**Crystals that contain oxygen: mean nearest-neighbour distance and density**

Below are calculated values of mean nearest-neighbour distance and density for 14 crystals that contain oxygen. The calculations used HSE06 in VASP. The mean atomic mass is given for reference. It follows from the formula alone.

| crystal | structure | mean nearest-neighbour distance (Å) | mean atomic mass (u) | density (g/cm³) |
|---|---|---|---|---|
| SiO2 | Fd-3m | 1.60 | 20 | 1.973 |
| Li3NbO4 | I-42m | 1.90 | 22 | 3.244 |
| SiGeO4 | P222_1 | 1.65 | 27 | 2.877 |
| Zr2TiSnO8 | C222 | 2.00 | 40 | 4.932 |
| SrZrO3 | I4/mcm | 2.19 | 45 | 5.432 |
| ZrSnO4 | I-4m2 | 2.05 | 46 | 5.415 |
| ZrSn3O8 | Immm | 2.06 | 48 | 6.491 |
| Ca2RuBiO6 | Fm-3m | 2.15 | 49 | 5.666 |
| TaInO4 | P2/c | 1.96 | 60 | 8.234 |
| Ba2TiPbO6 | Fm-3m | 2.17 | 63 | 7.441 |
| Cs2Ge2O3 | R-3m | 2.25 | 66 | 4.516 |
| Ba2BiSbO6 | R-3 | 2.18 | 70 | 7.451 |
| HfO2 | Pca2_1 | 2.05 | 70 | 10.651 |
| Ba2SO | Pmma | 2.87 | 81 | 5.157 |

The mean nearest-neighbour distance ranges from 1.60 Å for SiO2 to 2.87 Å for Ba2SO. The mean nearest-neighbour distance and the mean atomic mass tend to rise together. Some crystals do not follow this.

Compare SrZrO3 with HfO2. The mean nearest-neighbour distance of SrZrO3 is larger, at 2.19 Å versus 2.05 Å. Its mean atomic mass, at 45 u versus 70 u, is lower all the same. SrZrO3 and Ba2BiSbO6 match closely in mean nearest-neighbour distance (2.19 Å, 2.18 Å). Their mean atomic mass values of 45 u and 70 u do not.

These results do not settle whether each crystal can be made. Some are purely theoretical.